### Table of mean nearest-neighbour distance and density for crystals of space group P3m1

For this table I ran UPET with PET-MAD-S 1.6 on 8 crystals of space group P3m1 and took their mean nearest-neighbour distance and density from the output. The mean atomic mass I list is simply worked out from the formula of each crystal.

| crystal | mean nearest-neighbour distance (Å) | mean atomic mass (u) | density (g/cm³) |
|---|---|---|---|
| InCdCuO3 | 2.20 | 56 | 7.705 |
| GaAuS2 | 2.25 | 83 | 6.403 |
| Ga3SbN4 | 1.97 | 48 | 6.170 |
| KLaZnH6 | 1.98 | 28 | 4.150 |
| NbSi7C8 | 1.90 | 24 | 3.696 |
| Si4GeSnC4 | 1.95 | 35 | 4.426 |
| MgCdTe2 | 2.81 | 98 | 4.719 |
| ZrTa3Nb4N8 | 2.20 | 70 | 10.737 |

I see a general trend: a larger mean nearest-neighbour distance usually comes with a higher mean atomic mass. I'd point out KLaZnH6 and Ga3SbN4 as a counterexample. KLaZnH6 has a mean nearest-neighbour distance of 1.98 Å and Ga3SbN4 one of 1.97 Å, while their mean atomic masses are 28 u and 48 u, so the mean atomic mass of KLaZnH6 is lower. The spread in mean nearest-neighbour distance is set by MgCdTe2, at 2.81 Å, and NbSi7C8, at 1.90 Å.